# Maximum gap near the Fermi level and maximum atomic spin moment for a set of point defects in crystals that contain manganese

The table below lists the maximum gap near the Fermi level and maximum atomic spin moment of 9 point defects in crystals that contain manganese, as calculated with HSE06 in the unnamed plane-wave code. Before the values were computed, the structures were relaxed with r2SCAN.

```
crystal,crystal structure,defect,max. gap near the Fermi level (eV),max. spin moment of an atom (μB)
La2MgMnO6,R-3,"Ca-doped, cell of 40 atoms",3.71,2.717
MgMnTeO6,P312,"O vacancy, cell of 26 atoms",1.66,3.027
MnNiF6,R-3,"Mn-on-Ni antisite, cell of 32 atoms",1.33,4.113
MnIn2O4,spinel,"N-doped, cell of 28 atoms",1.41,4.136
K2MnS2,Ibam,12.5% As,1.40,4.287
Rb2MnS2,Ibam,"Cu-doped, cell of 30 atoms",1.93,4.301
MnCdSe2,Cm,"P-doped, cell of 32 atoms",1.30,4.395
MnS,R-3m,"H interstitial, cell of 29 atoms",2.38,4.398
MnCN2,R-3m,"As-doped, cell of 32 atoms",2.51,4.460
```

At one end of the range lies Ca-doped La2MgMnO6, whose maximum gap near the Fermi level of 3.71 eV is the largest in the table. At the other end lies P-doped MnCdSe2, with 1.30 eV. When the maximum gap near the Fermi level is compared with the maximum atomic spin moment, no consistent pattern is found for these crystals.